Listed here are volume per atom, minimum direct gap and maximum zone-centre phonon frequency without LO shift for 8 crystals that contain sulfur. The values were obtained from calculations with PBEsol in VASP 6.6.1.

```
crystal	volume per atom (Å³)	minimum direct gap (eV)	max. phonon at Γ, no LO shift (cm⁻¹)
Cs3AuS (P6_3/mmc)	48.8	1.8	227
PbS2 (Fd-3m)	25.6	0.3	270
Zn3Hg2SeS4 (I-4m2)	22.2	0.3	308
Li2AuAsS4 (P-42m)	20.4	0.6	379
AlAgS2 (I-42d)	20.7	1.8	435
NaAlS2 (I4_1/amd)	17.9	2.5	470
Hf2SN2 (Immm)	16.2	2.0	678
MgGeCS (Pmm2)	16.7	0.6	702
```

Cs3AuS shows the largest volume per atom of the table and Hf2SN2 the smallest. In general, the volume per atom is smaller where the maximum zone-centre phonon frequency without LO shift is higher. One exception is given by AlAgS2 and Li2AuAsS4, with values of maximum zone-centre phonon frequency without LO shift of 435 cm⁻¹ and 379 cm⁻¹ and values of volume per atom of 20.7 Å³ and 20.4 Å³. Here the crystal with the higher maximum zone-centre phonon frequency without LO shift, AlAgS2, has the larger volume per atom.

It is not shown by these calculations whether all of the crystals can be made. Some are known only on paper.